### Computed formation energy, volume per atom and maximum atomic spin moment of selected crystals of space group Amm2 that contain cobalt

For 12 crystals of space group Amm2 that contain cobalt, the formation energy, volume per atom and maximum atomic spin moment were calculated in VASP with PBE. The results are tabulated here.

| crystal | formation energy (eV/atom) | volume per atom (Å³) | max. spin moment of an atom (μB) |
|---|---|---|---|
| MnAl12Co | -0.19 | 15.2 | 0.00 |
| HfAlCo | -0.49 | 15.2 | 0.00 |
| YTi2Co3Si3 | -0.68 | 14.2 | 0.00 |
| ZrCrCo | -0.18 | 14.4 | 0.45 |
| Ti2TaCo3Ge3 | -0.51 | 13.9 | 0.50 |
| Sr2Co4Sb3As | -0.42 | 20.6 | 0.80 |
| CoPdPbBi | 0.09 | 20.6 | 1.31 |
| Cd3CoSe4 | -0.42 | 27.6 | 2.32 |
| FeCo9 | 0.02 | 10.9 | 2.48 |
| MnFeCoNi | -0.01 | 11.8 | 3.27 |
| MnFeCoPt | -0.11 | 13.3 | 3.53 |
| MnFeCoPd | 0.01 | 13.3 | 3.58 |

Along MnFeCoNi 3.27 μB, MnFeCoPd 3.58 μB, MnFeCoPt 3.53 μB, one element moves down its group, and the maximum atomic spin moment goes up at some steps and down at others. Where the formation energy is higher, the maximum atomic spin moment is usually larger too. CoPdPbBi runs against this: its formation energy is higher than that of MnFeCoPt (0.09 eV/atom against -0.11 eV/atom), yet its maximum atomic spin moment is smaller (1.31 μB against 3.53 μB). The 4 crystals that contain iron have a mean maximum atomic spin moment of 3.21 μB, the others one of 0.67 μB. PBE usually gives volumes slightly larger than measured, and so densities slightly too low.